Here are effective hole mass and minimum direct gap for 6 crystals that contain magnesium. None of these are measured. They were calculated with TASK in VASP 6.6.1. The structures used here come from an earlier relaxation with HSE06. Unlike the other columns, the mean atomic mass is not computed. The formula gives it.

| crystal | structure | hole mass (mₑ) | mean atomic mass (u) | minimum direct gap (eV) |
|---|---|---|---|---|
| MgNiO3 | R-3 | 4.70 | 26 | 1.704 |
| MgGeS3 | R-3 | 0.71 | 39 | 1.952 |
| MgZn2P2 | P-3m1 | 0.36 | 43 | 2.205 |
| MgZnSe2 | R3m | 0.50 | 62 | 3.258 |
| MgSe | wurtzite | 0.72 | 52 | 5.062 |
| MgAlNO | Pmc2_1 | 1.51 | 20 | 5.167 |

Crystals with a higher mean atomic mass mostly have a smaller effective hole mass. Compare MgNiO3 with MgAlNO. MgNiO3 has the higher mean atomic mass: 26 u against 20 u. Its effective hole mass is larger, though: 4.70 mₑ against 1.51 mₑ.